Computed maximum shift of a host atom, defect formation energy and outward shift of the neighbours of point defects in crystals that contain arsenic

For 7 point defects in crystals that contain arsenic, the table reports the maximum shift of a host atom, defect formation energy and outward shift of the neighbours. These are calculated values: VASP was used with LDA throughout.

```
crystal      crystal structure                                                       defect  max. shift of a host atom (Å)  defect formation energy (eV)  mean outward shift of neighbours (Å)
Al3Sb2As                  Imm2                                 Sb vacancy, cell of 29 atoms                           0.69                         3.352                                 -0.33
Ga3As2P                   P3m1                    P vacancy (site 2 of 2), cell of 35 atoms                           0.39                         3.349                                 -0.23
ZrAs2                     Pnma                   As vacancy (7-fold site), cell of 23 atoms                           0.12                         2.668                                  0.01
Ga5InSbAs5                P3m1            Sb-on-Ga antisite (site 5 of 5), cell of 36 atoms                           0.29                         1.951                                  0.27
In5SbAs2P2                 R3m                   In vacancy (site 5 of 5), cell of 29 atoms                           0.65                         1.649                                 -0.55
In2SbAs3                 P-6m2  Sb-on-As antisite (next to 3 In and 3 Sb), cell of 24 atoms                           0.12                         0.145                                  0.10
Sc2ZrAs2Se2               Pmmm            Se-on-As antisite (4-fold site), cell of 28 atoms                           0.03                        -1.425                                  0.01
```

- In most cases, a crystal whose maximum shift of a host atom is larger has an outward shift of the neighbours that is smaller, although there are exceptions.
- The Sb-on-Ga antisite in Ga5InSbAs5 and the Se-on-As antisite in Sc2ZrAs2Se2 go against this tendency. The maximum shift of a host atom of the Sb-on-Ga antisite in Ga5InSbAs5 (0.29 Å) is larger than that of the Se-on-As antisite in Sc2ZrAs2Se2 (0.03 Å), yet its outward shift of the neighbours (0.27 Å) is larger than the outward shift of the neighbours of the Se-on-As antisite in Sc2ZrAs2Se2 (0.01 Å).
- The Sb-on-Ga antisite in Ga5InSbAs5 has the largest outward shift of the neighbours in this set, 0.27 Å, while the In vacancy in In5SbAs2P2 has the smallest, -0.55 Å.

All defects are treated as neutral. Their energies refer to atoms exchanged with the pure elements.